# Calculated surface energy and ionisation energy of films with (010) faces

The following table contains calculated values of the surface energy and ionisation energy for 16 films with (010) faces. The calculations were performed in VASP 6.6.1 with r2SCAN.

```
crystal,crystal structure,film,surface energy (J/m²),ionisation energy (eV)
Sc3AlN4(010),C2/m,7.7 Å,2.88,3.56
AlBN2(010),Cm,5.3 Å,1.90,5.18
HfSiO4(010),Cmmm,9.8 Å,1.66,7.04
Al4GaAsP4(010),Cm,7.8 Å,0.96,5.86
Al5SbAs3P(010),Cm,4.1 Å,0.65,5.89
Ba3P4(010),Fdd2,18.3 Å,0.52,2.87
MgCd2S3(010),Imm2,6.1 Å,0.52,6.33
AlGaS3(010),Cc,6.4 Å,0.50,6.24
PbSO3(010),P2_1/m,8.1 Å,0.49,6.21
Ag2SO4(010),Fddd,8.5 Å,0.38,6.39
BaCl2(010),Pnma,7.0 Å,0.35,7.30
Sn2Te5(010),C2/m,6.4 Å,0.28,4.47
KSeCN(010),Pbcm,13.4 Å,0.20,5.83
Zn2CdHg3Te6(010),Cm,13.4 Å,0.17,5.35
Pb5Se2S3(010),Immm,6.1 Å,0.15,4.58
Ge2Sb2Te5(010),Cm,6.0 Å,0.10,4.59
```

- Of the crystals in the table, Sc3AlN4(010) has the highest surface energy, at 2.88 J/m², and Ge2Sb2Te5(010) has the lowest, at 0.10 J/m².
- The surface energy and the ionisation energy of these crystals do not appear to be related in any clear way.
- Separating the 3 crystals that contain nitrogen from the rest gives mean surface energies of 1.66 J/m² and 0.52 J/m², respectively.